Computed ionisation energy and minimum direct gap in films with (010) faces

Here I collect 8 films with (010) faces together with their ionisation energy and minimum direct gap. All values come from my own PBEsol calculations in Quantum ESPRESSO 7.5.

| crystal | crystal structure | film | ionisation energy (eV) | minimum direct gap (eV) |
|---|---|---|---|---|
| ScInN2(010) | Pmmn | 6.9 Å | 4.22 | 1.8 |
| MgZnO2(010) | Pmc2_1 | 16.8 Å | 5.18 | 1.7 |
| MgZn2Se3(010) | Imm2 | 6.1 Å | 6.08 | 2.2 |
| GaInN2(010) | Cm | 10.1 Å | 5.55 | 0.9 |
| Ta2O5(010) | Cmmm | 19.5 Å | 5.64 | 1.9 |
| Ga3As2P(010) | Imm2 | 17.8 Å | 4.98 | 1.1 |
| HfSnO4(010) | Cmmm | 6.8 Å | 7.61 | 2.7 |
| Sc3InN4(010) | C2/m | 6.4 Å | 4.20 | 1.1 |

At one end of the range in minimum direct gap stands HfSnO4(010) with 2.7 eV, at the other GaInN2(010) with 0.9 eV. Where the ionisation energy is higher, the minimum direct gap is mostly larger as well. Not every pair fits. For GaInN2(010) and ScInN2(010) the ionisation energy is 5.55 eV and 4.22 eV, the minimum direct gap 0.9 eV and 1.8 eV, so GaInN2(010) has the smaller minimum direct gap in spite of its higher ionisation energy. If I average the minimum direct gap over the 3 crystals that contain oxygen, I get 2.1 eV. For the rest the mean is 1.4 eV.